The density of states near the Fermi level and Fermi velocity of crystals that contain ruthenium

In this table you will find 6 crystals that contain ruthenium. I computed their density of states near the Fermi level and Fermi velocity with MS2, running GPAW. The geometries used here come from an earlier relaxation with PBEsol, which is a different method. The mean atomic mass is taken from the formula, so it is not a calculated result like the rest of the table.

| crystal | mean atomic mass (u) | DOS within 0.2 eV of the Fermi level (states/eV per atom) | mean Fermi velocity (×10⁵ m/s) |
|---|---|---|---|
| ZrRu (CsCl type) | 96 | 0.26 | 8.049 |
| TiRu (CsCl type) | 74 | 0.23 | 7.522 |
| ScRu (CsCl type) | 73 | 0.72 | 6.243 |
| AlGaIrRu (P4mm) | 97 | 0.35 | 6.191 |
| AlRu (CsCl type) | 64 | 0.78 | 5.584 |
| MgZrInRu (P4mm) | 83 | 0.50 | 4.338 |

On the whole, crystals with a higher Fermi velocity have a lower density of states near the Fermi level, though the rule is not strict. I would point to ZrRu and TiRu as a case that goes against this. Although ZrRu has the higher Fermi velocity (8.049 ×10⁵ m/s, compared with 7.522 ×10⁵ m/s), its density of states near the Fermi level (0.26 states/eV per atom) is higher than that of TiRu (0.23 states/eV per atom).